Listed here are 14 crystals with the Heusler structure together with their Fermi velocity and lattice parameter a, which were computed with PBE using SIESTA.

| crystal | mean Fermi velocity (×10⁵ m/s) | a (Å) |
|---|---|---|
| LiCrRu2 | 3.46 | 5.8292 |
| AlNi2Ge | 6.97 | 5.8359 |
| Al2FeRh | 3.94 | 5.8888 |
| VCo2Sn | 1.66 | 6.0213 |
| TiAl2Co | 1.94 | 6.0698 |
| AlRu2W | 2.43 | 6.1400 |
| ZrAlCu2 | 7.04 | 6.2440 |
| CuAgPt2 | 2.90 | 6.2740 |
| LiAlAg2 | 12.09 | 6.3616 |
| Li2CdGe | 8.81 | 6.4217 |
| ZrNbMo2 | 5.24 | 6.5701 |
| AuPt2Sn | 8.62 | 6.5751 |
| Li2CdSn | 9.54 | 6.7012 |
| Li2CdPb | 10.70 | 6.8336 |

Among the entries, Li2CdPb has the largest lattice parameter a at 6.8336 Å, while LiCrRu2 has the smallest, at 5.8292 Å. In general, a larger lattice parameter a goes along with a higher Fermi velocity in this set. AlRu2W and AlNi2Ge go against this: AlRu2W has the larger lattice parameter a of the two (6.1400 Å against 5.8359 Å), yet its Fermi velocity is lower (2.43 ×10⁵ m/s against 6.97 ×10⁵ m/s). The 3 crystals that contain cadmium have a mean lattice parameter a of 6.6522 Å, while the remaining ones average 6.1645 Å.